# Band gaps in a set of crystals that contain hafnium

For 11 crystals that contain hafnium we calculated the band gaps with HSE06, using VASP 6.6.1, and the results are collected in the following table. All structures used here had first been relaxed with PBEsol. The mean atomic mass simply follows from each formula and does not come from the calculations.

```
crystal                 mean atomic mass (u)  band gap (eV)
HfTeH2 (P4/mmm)                         77.0            0.0
ZrHfTi2Se8 (P422)                       83.1            0.5
HfPdSn (half-Heusler)                  134.5            0.6
Li2HfNiS4 (P2/m)                        47.4            1.4
HfSi2C3 (P6_3mc)                        45.1            1.7
Hf2GeN4 (Pm)                            69.4            2.6
HfTi2Pb3O9 (Cmm2)                       69.3            3.4
HfSiGe2O8 (Pmmm)                        40.0            3.4
Ba4HfTi2SnO12 (I4/mmm)                  56.7            4.2
Hf2GeSnO8 (Cmm2)                        56.4            4.3
HfSi3O8 (C222)                          32.6            6.7
```

Of the crystals in the table, HfSi3O8 has the largest band gap, at 6.7 eV, and HfTeH2 has the smallest band gap, at 0.0 eV. The band gap and the mean atomic mass mostly move in opposite directions here. HfTi2Pb3O9 and Li2HfNiS4 go against this. Although HfTi2Pb3O9 has the larger band gap of the two, 3.4 eV against 1.4 eV, its mean atomic mass is higher, 69.3 u against 47.4 u. The mean band gap is 4.4 eV for the 5 crystals that contain oxygen and 1.1 eV for those that do not.